The following table summarises calculated volume per atom and density of states near the Fermi level for 16 crystals that contain lanthanum, obtained with LDA in Quantum ESPRESSO.

```
crystal	volume per atom (Å³)	DOS within 0.2 eV of the Fermi level (states/eV per atom)
La3Pb (Cu3Au type)	30.01	1.330
LaSc3C (Pm-3m)	19.72	1.264
La3Si2 (P4/mbm)	26.15	1.125
LaAg (CsCl type)	25.49	1.039
LaCu (CsCl type)	22.19	1.033
LaTl (CsCl type)	29.09	0.973
LaSi (Pnma)	24.25	0.867
LaTiSi2 (Pmn2_1)	18.75	0.664
LaIr2 (cubic Laves)	18.24	0.533
LaRh2Si2 (I4/mmm)	16.82	0.513
La3InN (Pm-3m)	25.34	0.510
LaFeAsO (P4/nmm)	16.32	0.463
La2ScFeO6 (P4/mmm)	11.65	0.368
LaC2 (I4/mmm)	16.13	0.327
La2TiRuO6 (P4/mmm)	11.75	0.268
LaAlSe3 (cubic perovskite)	22.66	0.200
```

At 30.01 Å³, the volume per atom of La3Pb is largest among these crystals, and at 11.65 Å³, that of La2ScFeO6 is smallest. On the whole, the density of states near the Fermi level follows the volume per atom, with crystals of larger volume per atom mostly showing a higher density of states near the Fermi level. A counterexample is provided by LaAlSe3, whose volume per atom of 22.66 Å³ is larger than the 16.82 Å³ of LaRh2Si2, while its density of states near the Fermi level of 0.200 states/eV per atom is lower than that of LaRh2Si2, which is 0.513 states/eV per atom. The volume per atom is nearly identical for LaAg and La3InN, at 25.49 Å³ and 25.34 Å³, but their density of states near the Fermi level differs markedly, being 1.039 states/eV per atom and 0.510 states/eV per atom respectively. Separating the table into the 3 crystals that contain oxygen and the rest gives mean values of the volume per atom of 13.24 Å³ and 22.68 Å³ respectively.